### Calculated minimum direct gaps of crystals that contain oxygen

The table lists minimum direct gaps for 10 crystals that contain oxygen, calculated with PW91 in SIESTA. The calculations use structures relaxed previously with r2SCAN. Unlike the other columns, the mean atomic mass is fixed by the formula alone.

| crystal | structure | mean atomic mass (u) | minimum direct gap (eV) |
|---|---|---|---|
| Tl2CdSe2O6 | R-3m | 70.5 | 3.049 |
| Ba3Nb2O8 | R-3m | 55.8 | 4.797 |
| In2O3 | R-3c | 55.5 | 1.185 |
| Ba2CaMoO6 | Fm-3m | 50.7 | 2.122 |
| Zr3HfO8 | Amm2 | 48.3 | 4.158 |
| Y2O3 | R-3c | 45.2 | 4.660 |
| SrCaHfTiO6 | F-43m | 45.0 | 2.526 |
| Sr2VInO6 | Fm-3m | 43.7 | 1.775 |
| K2CdSe2O6 | R-3m | 40.4 | 4.010 |
| Al2O3 | R-3c | 20.4 | 6.303 |

Al2O3 has the largest minimum direct gap in the table (6.303 eV), and In2O3 has the smallest minimum direct gap (1.185 eV). The table shows no clear relation between minimum direct gap and mean atomic mass.